Calculated distance to the site's neighbours and substitution energy for point defects in crystals that contain zinc

The table lists distance to the site's neighbours and substitution energy for 19 point defects in crystals that contain zinc. All values were calculated with SevenNet-0 in SevenNet.

| crystal | crystal structure | defect | mean distance to neighbours (Å) | substitution energy (eV) |
|---|---|---|---|---|
| Mg2Zn3S5 | R3m | In-doped, cell of 40 atoms | 2.5090 | 1.87 |
| Zn2Pt | antifluorite | Ni-doped, cell of 24 atoms | 2.4957 | 0.80 |
| Mg2ZnO3 | P-3m1 | F-doped, +3% biaxial strain in the (0001) plane, cell of 24 atoms | 2.2910 | 1.08 |
| ZnBe4Pd | F-43m | Ni-doped, cell of 24 atoms | 2.5177 | -0.55 |
| MgZn2O3 | Pmm2 | La-doped, cell of 48 atoms | 2.2848 | -0.32 |
| MgZn2CdO4 | P3m1 | N-doped, cell of 32 atoms | 1.9821 | 4.17 |
| ZnSiP2 | R3m | O-doped, cell of 28 atoms | 2.1385 | -2.78 |
| ZnSnP2 | I-42d | Pt-doped, cell of 40 atoms | 2.3450 | -0.02 |
| InGaZnO4 | R3m | H-doped, cell of 28 atoms | 2.1741 | 3.79 |
| La2MgZn3Al4 | P-4m2 | Ga-doped, cell of 30 atoms | 2.6130 | -0.05 |
| ZnS | zinc blende | Pt-doped, cell of 32 atoms | 2.3535 | 1.48 |
| Zn3TeSeS | P3m1 | Bi-doped, cell of 36 atoms | 2.6862 | 2.17 |
| MgZn4Se4S | R3m | I-doped, cell of 30 atoms | 2.8132 | 0.63 |
| Cu2ZnSnS4 | I-4 | Sb-doped, cell of 32 atoms | 2.5608 | 0.89 |
| Zn2Cd3HgS6 | Cm | In-doped, cell of 36 atoms | 2.5086 | -0.17 |
| MgZnCdO3 | P3m1 | Cl-doped, cell of 36 atoms | 2.5918 | 1.53 |
| Cu2ZnSnSe4 | I-4 | Zr-doped, cell of 40 atoms | 2.5847 | -1.71 |
| ZnCdO2 | R3m | Cl-doped, cell of 28 atoms | 2.5540 | 1.06 |
| Zn5Se2S3 | R3m | I-doped, cell of 30 atoms | 2.7511 | 0.84 |

Compare distance to the site's neighbours with substitution energy. No clear pattern emerges in this table. Split the table in two. The 6 crystals that contain oxygen average 1.89 eV in substitution energy, the others 0.26 eV.